## Computed elastic constant C11, minimum optical phonon frequency and estimated Vickers hardness of crystals that contain nitrogen

This entry records elastic constant C11, minimum optical phonon frequency and estimated Vickers hardness of 9 crystals that contain nitrogen. The values were calculated with PET-MAD-S 1.6, using UPET 0.3.1.

<table>
<tr><th>crystal</th><th>structure</th><th>C11 (GPa)</th><th>min. optical phonon at Γ (cm⁻¹)</th><th>estimated Vickers hardness (GPa)</th></tr>
<tr><td>AlGaIn4N6</td><td>P3m1</td><td>245</td><td>52.34</td><td>10.2</td></tr>
<tr><td>Ga5AsN4</td><td>I-4m2</td><td>247</td><td>70.33</td><td>10.2</td></tr>
<tr><td>Al5BP2N4</td><td>P3m1</td><td>278</td><td>85.95</td><td>14.1</td></tr>
<tr><td>Al3PN2</td><td>P3m1</td><td>238</td><td>132.56</td><td>11.4</td></tr>
<tr><td>SiGe5N8</td><td>I-4</td><td>307</td><td>157.83</td><td>17.7</td></tr>
<tr><td>AlB4N5</td><td>R3m</td><td>674</td><td>175.42</td><td>36.4</td></tr>
<tr><td>B3P2N</td><td>P3m1</td><td>359</td><td>211.06</td><td>22.1</td></tr>
<tr><td>GaAlN2</td><td>P-4m2</td><td>400</td><td>263.64</td><td>18.3</td></tr>
<tr><td>Si5CN8</td><td>I-4</td><td>419</td><td>283.11</td><td>26.5</td></tr>
</table>

Crystals that contain boron, 3 in all, averaged 24.2 GPa in estimated Vickers hardness, against 15.7 GPa for the remaining ones. A tendency showed between elastic constant C11 and estimated Vickers hardness: the two mostly rose together. Ga5AsN4 and Al3PN2 did not fit the tendency. Ga5AsN4 had the higher elastic constant C11, 247 GPa against 238 GPa, and still the lower estimated Vickers hardness, 10.2 GPa against 11.4 GPa.